Defect formation energy and outward shift of the neighbours of point defects in crystals that contain silicon

Below, the defect formation energy and outward shift of the neighbours of 8 point defects in crystals that contain silicon are shown. These values were obtained from PBEsol calculations in CP2K 2026.2.

| crystal | crystal structure | defect | defect formation energy (eV) | mean outward shift of neighbours (Å) |
|---|---|---|---|---|
| Si2Ge3C | P3m1 | Ge-on-C antisite, cell of 54 atoms | -2.476 | 0.3 |
| Si2GeSn | P3m1 | Sn-on-Si antisite (next to 3 Ge and 1 Si), cell of 32 atoms | 0.157 | 0.2 |
| Si | Ia-3 | Si vacancy, cell of 31 atoms | 1.780 | -0.4 |
| Ni3RuSi8 | Pm-3m | Si vacancy, cell of 23 atoms | 2.092 | 0.0 |
| SiGe7 | P3m1 | Si vacancy, cell of 31 atoms | 2.109 | -0.3 |
| Si5Ge7 | R3 | Si vacancy (site 3 of 5), cell of 23 atoms | 2.418 | -0.4 |
| SiGeO4 | P-42_1m | Ge-on-Si antisite, cell of 24 atoms | 3.438 | 0.1 |
| SiC | P6_3mc | Si vacancy (site 1 of 2), cell of 31 atoms | 6.795 | 0.2 |

Of all entries, the defect formation energy of the Si vacancy in SiC is highest (6.795 eV). That of the Ge-on-C antisite in Si2Ge3C is lowest (-2.476 eV). No clear tendency links the defect formation energy to the outward shift of the neighbours in these data. For the Si vacancy in Ni3RuSi8, the defect formation energy is 2.092 eV, and for the Si vacancy in SiGe7, 2.109 eV. These are nearly the same. The outward shift of the neighbours values, 0.0 Å and -0.3 Å, are not. Neutral defects are considered. The energies are for atoms exchanged with the pure elements.